## Calculated change in volume per atom, distance to the site's neighbours and substitution energy for point defects in crystals that contain silicon

The table below lists change in volume per atom, distance to the site's neighbours and substitution energy for 8 point defects in crystals that contain silicon, all calculated with PET-OMat-S in UPET 0.3.1.

| crystal | crystal structure | defect | change in volume (%) | mean distance to neighbours (Å) | substitution energy (eV) |
|---|---|---|---|---|---|
| SiC | P6_3mc | N-doped, −1.6% biaxial strain in the (0001) plane, cell of 32 atoms | -0.341 | 1.900 | -1.234 |
| TiTaSi4 | F222 | Zr-doped, cell of 36 atoms | 1.329 | 2.900 | 0.235 |
| NaAlSi | P4/nmm | Ga-doped, +0.75% biaxial strain in the (001) plane, cell of 24 atoms | -0.007 | 2.595 | 0.269 |
| Y2AlSi2 | Immm | Ga-doped, cell of 35 atoms | 0.530 | 2.567 | 0.374 |
| NiSi2 | fluorite | Ge-doped, cell of 24 atoms | 1.128 | 2.402 | 0.411 |
| SiGe | wurtzite | S-doped, cell of 36 atoms | -0.044 | 2.477 | 1.119 |
| Si3Ge2Sn2C3 | P3m1 | Sb-doped, cell of 30 atoms | 0.447 | 2.211 | 1.229 |
| InPt5Si | P4/mmm | Sb-doped, cell of 28 atoms | 2.688 | 2.616 | 1.771 |

By and large, the distance to the site's neighbours is larger for crystals whose change in volume per atom is larger. Ge-doped NiSi2 goes against this: its change in volume per atom is larger than that of Ga-doped NaAlSi (1.128 % against -0.007 %), yet its distance to the site's neighbours is smaller, 2.402 Å against 2.595 Å. Zr-doped TiTaSi4 has the largest distance to the site's neighbours here (2.900 Å), and N-doped SiC the smallest (1.900 Å). All defects here are neutral, with energies given for atoms exchanged with the pure elements.